# Computed work function, density of states near the Fermi level, maximum atomic spin moment and mean nearest-neighbour distance of films with (10-10) faces that contain tellurium

The work function, density of states near the Fermi level, maximum atomic spin moment and mean nearest-neighbour distance in the following table are calculated values. They were obtained with PBE in VASP 6.6.1 for 6 films with (10-10) faces that contain tellurium.

| crystal | crystal structure | film | work function (eV) | DOS within 0.2 eV of the Fermi level (states/eV per atom) | max. spin moment of an atom (μB) | mean nearest-neighbour distance (Å) |
|---|---|---|---|---|---|---|
| FeTe(10-10) | NiAs type | 14.3 Å | 4.6 | 1.1 | 2.4 | 2.57 |
| Mn3Zn3Te4Se2(10-10) | – | 11 Å, Se at the surface | 5.0 | 0.3 | 4.2 | 2.78 |
| CrTe(10-10) | NiAs type | 3.6 Å | 4.6 | 0.4 | 3.7 | 2.81 |
| CrGeTe2(10-10) | – | 11 Å, Te at the surface | 4.4 | 0.3 | 3.7 | 2.83 |
| MnZnTe2(10-10) | – | 11 Å, Te at the surface | 4.8 | 0.4 | 4.2 | 2.83 |
| MnCdTe2(10-10) | P-3m1 | 7.3 Å | 4.8 | 0.4 | 4.1 | 2.86 |

If you split the table into the 3 crystals that contain manganese and the rest, the mean maximum atomic spin moment is 4.2 μB for the first group and 3.3 μB for the second. If you compare the maximum atomic spin moment and the work function column, you will see that a larger maximum atomic spin moment mostly goes with a larger work function. Not every pair fits. Take CrGeTe2(10-10) (maximum atomic spin moment 3.7 μB, work function 4.4 eV) and FeTe(10-10) (maximum atomic spin moment 2.4 μB, work function 4.6 eV): CrGeTe2(10-10) has the larger maximum atomic spin moment, yet its work function is smaller.